# Films that contain carbon: minimum direct gap, mean nearest-neighbour distance and electron affinity

Below you'll find the minimum direct gap, mean nearest-neighbour distance and electron affinity of 16 films that contain carbon. Everything was calculated in GPAW 26.7.0 at the PBEsol level.

```
crystal,crystal structure,film,minimum direct gap (eV),mean nearest-neighbour distance (Å),electron affinity (eV)
KCSN(010),Pbcm,13.1 Å,4.1,1.712,1.92
PbCO3(010),Pnma,5.2 Å,3.8,1.500,2.87
ZrSiC2(11-20),R3m,9.9 Å,0.9,1.934,2.89
HfSiC2(11-20),R3m,9.9 Å,0.9,1.930,3.01
TiSiC2(11-20),P3m1,8.1 Å,1.1,1.880,3.39
BaP2C(10-10),R-3m,7.5 Å,1.0,1.988,3.43
Al2CS(11-20),P3m1,3.4 Å,2.1,1.959,3.52
VAlC2(11-20),R3m,9.8 Å,0.9,1.870,3.86
VGaC2(11-20),R3m,6.5 Å,0.7,1.875,3.91
AlInTeC(11-20),R3m,7.7 Å,1.1,2.159,3.95
Si2GeSnC2(11-20),P3m1,3.5 Å,0.9,1.937,4.16
Si2GeC(11-20),P6_3mc,6.9 Å,0.5,1.997,4.17
Ga3InC3(11-20),P-6m2,3.4 Å,0.7,1.984,4.23
Ge5C(11-20),P3m1,3.8 Å,0.7,2.164,4.32
Si5C(100),Imm2,3.5 Å,1.3,1.961,4.37
Si2Ge3C(010),Cm,7.2 Å,0.4,2.049,4.65
```

The range of mean nearest-neighbour distance runs from 1.500 Å for PbCO3(010) up to 2.164 Å for Ge5C(11-20). There's a general trend here: the larger the mean nearest-neighbour distance, the larger the electron affinity, more or less. One exception is AlInTeC(11-20) against Si5C(100): AlInTeC(11-20) has the larger mean nearest-neighbour distance (2.159 Å versus 1.961 Å), but its electron affinity is smaller, 3.95 eV versus 4.37 eV. HfSiC2(11-20) and Si2GeSnC2(11-20) have nearly the same mean nearest-neighbour distance, 1.930 Å and 1.937 Å, but their electron affinity differs clearly: 3.01 eV against 4.16 eV.